## Calculated density of states near the Fermi level and work function of films that contain iridium

This brief records the density of states near the Fermi level and work function calculated for 6 films that contain iridium. All values came from LDA calculations run in SIESTA. Before these calculations, the structures were relaxed with r2SCAN.

```
crystal       crystal structure    film  DOS within 0.2 eV of the Fermi level (states/eV per atom)  work function (eV)
IrO2(110)              I4_1/amd   8.2 Å                                                      0.641               6.443
Ir3W(10-10)            P6_3/mmc   9.5 Å                                                      0.629               5.111
TiIrSi2(001)             P2_1/m  18.1 Å                                                      0.538               4.965
IrW(100)                   Pmma  11.1 Å                                                      0.724               4.848
VIr3(311)            Cu3Au type   3.4 Å                                                      1.459               4.735
IrRu3(100)                 Imm2   6.8 Å                                                      1.326               4.564
```

The largest work function in the table belonged to IrO2(110) (6.443 eV), the smallest to IrRu3(100) (4.564 eV). Where the density of states near the Fermi level was higher, the work function was usually smaller. IrO2(110) and TiIrSi2(001) went against this tendency. IrO2(110) had the higher density of states near the Fermi level (0.641 states/eV per atom against 0.538 states/eV per atom), yet its work function (6.443 eV) was larger than that of TiIrSi2(001) (4.965 eV).